The table below gives calculated values of the bulk modulus, shear modulus and formation energy for 17 crystals of space group Cm. All calculations used PET-OMat-S as implemented in UPET.

| crystal | bulk modulus (GPa) | shear modulus (GPa) | formation energy (eV/atom) |
|---|---|---|---|
| BiSb3Te4Se2 | 12.5 | 8.7 | -0.200 |
| Hf2Pt2SeS7 | 42.2 | 22.5 | -0.891 |
| Al5In3Bi2Sb4P2 | 45.5 | 23.6 | -0.093 |
| SrCa3LiGaAs4 | 39.9 | 24.9 | -0.996 |
| In2CdSnAs3P | 49.7 | 25.2 | -0.174 |
| GaIn5As6 | 49.8 | 26.7 | -0.244 |
| Si6Ge5Sn5 | 53.8 | 34.1 | 0.136 |
| Cu4AgPt | 146.2 | 36.9 | -0.019 |
| Si3GeSn2 | 58.2 | 38.2 | 0.108 |
| Ni3Sn3Sb | 100.0 | 43.7 | -0.227 |
| Si10GePb | 75.4 | 48.0 | 0.127 |
| LuScC3N6 | 110.1 | 51.1 | -0.821 |
| TaNb2Al7Ni2 | 134.3 | 78.8 | -0.302 |
| Al3NiRu3 | 192.8 | 89.9 | -0.432 |
| Nb3Co6CuW3 | 219.2 | 103.0 | -0.062 |
| ZrTi7N4 | 190.9 | 114.5 | -1.330 |
| FeCoNi4B6 | 267.3 | 119.3 | -0.270 |

The shear modulus ranges from 8.7 GPa for BiSb3Te4Se2 to 119.3 GPa for FeCoNi4B6. There is a clear tendency for the shear modulus to be higher in crystals whose bulk modulus is higher. One departure from this trend involves Cu4AgPt and Si10GePb: although the bulk modulus of Cu4AgPt is higher (146.2 GPa versus 75.4 GPa), its shear modulus, 36.9 GPa, is lower than that of Si10GePb, 48.0 GPa. A mean shear modulus of 82.9 GPa is found for the 4 crystals that contain nickel, and one of 42.9 GPa for all others.